**Table of defect formation energy and maximum shift of a host atom: point defects in crystals that contain titanium**

Listed here are the defect formation energy and maximum shift of a host atom of 14 point defects in crystals that contain titanium, as obtained from PET-OMat-S calculations run in UPET 0.3.1.

| crystal | crystal structure | defect | defect formation energy (eV) | max. shift of a host atom (Å) |
|---|---|---|---|---|
| TiCoNiSi6 | P3m1 | Ti-on-Ni antisite, cell of 36 atoms | 2.27 | 0.344 |
| TiTaW | Imma | Ti vacancy, cell of 35 atoms | 2.49 | 0.244 |
| ZrTi3C3N | R3m | Ti vacancy (site 3 of 3), cell of 31 atoms | 6.51 | 0.097 |
| TiCrN2 | P4/mmm | Cr vacancy, cell of 31 atoms | 0.10 | 0.126 |
| TiSiC2 | R3m | Ti interstitial, cell of 29 atoms | 1.16 | 0.563 |
| Ti5Nb2N7 | C2/m | N vacancy (site 1 of 4), cell of 41 atoms | 2.10 | 0.076 |
| TiCdAsP | R3m | As-on-P antisite, +1% biaxial strain in the (0001) plane, cell of 32 atoms | 0.18 | 0.117 |
| TiW7 | P2/m | W vacancy (site 3 of 4), cell of 31 atoms | 3.62 | 0.050 |
| Ti3Al | P6_3/mmc | Al vacancy, cell of 23 atoms | 3.25 | 0.032 |
| Ti2CrN3 | P-3m1 | N vacancy (next to 6 Ti), cell of 23 atoms | 2.49 | 0.078 |
| TiNbAl2Ru4 | R-3m | C interstitial, cell of 33 atoms | 1.41 | 0.411 |
| HfTiSi3Ge | Cm | Ti vacancy (site 2 of 2), cell of 23 atoms | 2.83 | 0.100 |
| TiNbCN | P4/mmm | Ti vacancy, cell of 31 atoms | 3.53 | 0.076 |
| Zr2TiTe6 | – | Te vacancy (next to 2 Ti and 1 Zr), sheet, cell of 26 atoms | 1.68 | 0.395 |

There is a tendency for the defect formation energy to be lower when the maximum shift of a host atom is larger. The tendency does not hold for the Ti vacancy in HfTiSi3Ge and the N vacancy in Ti5Nb2N7. With 0.100 Å against 0.076 Å, the Ti vacancy in HfTiSi3Ge has the larger maximum shift of a host atom, but with 2.83 eV against 2.10 eV, its defect formation energy is higher. No crystal in the table exceeds the maximum shift of a host atom of the Ti interstitial in TiSiC2, which is 0.563 Å, and none falls below that of the Al vacancy in Ti3Al, which is 0.032 Å.

Defect energies are given for neutral defects, where atoms are taken from or given to the pure elements.